Crystals of four elements and their computed effective hole mass, band gap and formation energy

The table below lists effective hole mass, band gap and formation energy for 8 crystals of four elements, all calculated with AM05 in Quantum ESPRESSO 7.5.

| crystal | hole mass (mₑ) | band gap (eV) | formation energy (eV/atom) |
|---|---|---|---|
| La2YAlO6 (P3m1) | 4.0 | 2.80 | -2.99 |
| LiYRhSb (F-43m) | 0.3 | 0.85 | -0.84 |
| Sc2HfGeO7 (Cm) | 3.1 | 4.42 | -2.96 |
| LiScRhSb (F-43m) | 0.4 | 0.96 | -0.86 |
| Y2ScAlO6 (P-6m2) | 1.4 | 3.17 | -3.35 |
| MgBeCd2Te4 (P3m1) | 0.3 | 1.26 | -0.41 |
| La2YScO6 (P3m1) | 4.0 | 3.28 | -3.33 |
| MgZn2BeTe4 (P3m1) | 0.3 | 1.69 | -0.43 |

Y2ScAlO6 and La2YScO6 have nearly the same formation energy (-3.35 eV/atom and -3.33 eV/atom), but clearly different effective hole masses: 1.4 mₑ against 4.0 mₑ. There is a clear tendency in the table for a higher formation energy to come with a smaller effective hole mass. The tendency does not hold for La2YAlO6 compared with Y2ScAlO6. Although the formation energy of La2YAlO6 is higher, at -2.99 eV/atom against -3.35 eV/atom, its effective hole mass of 4.0 mₑ is larger than the 1.4 mₑ of Y2ScAlO6. A mean effective hole mass of 3.1 mₑ holds for the 4 crystals that contain oxygen, while the rest average 0.3 mₑ.